## Computed volume per atom, minimum direct gap and density of crystals of space group P4/nmm

Below are 9 crystals of space group P4/nmm with their volume per atom, minimum direct gap and density. The values were calculated with r2SCAN, using GPAW. The mean atomic mass is not an output of the calculations but is fixed by the formula.

| crystal | volume per atom (Å³) | minimum direct gap (eV) | density (g/cm³) | mean atomic mass (u) |
|---|---|---|---|---|
| ScAlN2 | 10.00 | 0.661 | 4.2 | 24.99 |
| YOF | 13.20 | 5.844 | 5.2 | 41.30 |
| GeClF | 17.25 | 3.250 | 4.1 | 42.36 |
| BaMgAsF | 23.43 | 1.938 | 4.5 | 63.89 |
| BaBrF | 25.75 | 5.415 | 5.1 | 78.74 |
| KMgAs | 26.72 | 1.842 | 2.9 | 46.11 |
| KCuTe | 27.10 | 1.022 | 4.7 | 76.75 |
| KMgSb | 31.78 | 1.768 | 3.2 | 61.72 |
| CsNaTe | 40.71 | 2.671 | 3.9 | 94.50 |

The volume per atom is largest for CsNaTe (40.71 Å³) and smallest for ScAlN2 (10.00 Å³). Crystals with a larger volume per atom mostly have a higher mean atomic mass as well, though not without exceptions. KMgSb and BaBrF go against this. The volume per atom of KMgSb is larger (31.78 Å³ against 25.75 Å³), but its mean atomic mass is lower (61.72 u against 78.74 u).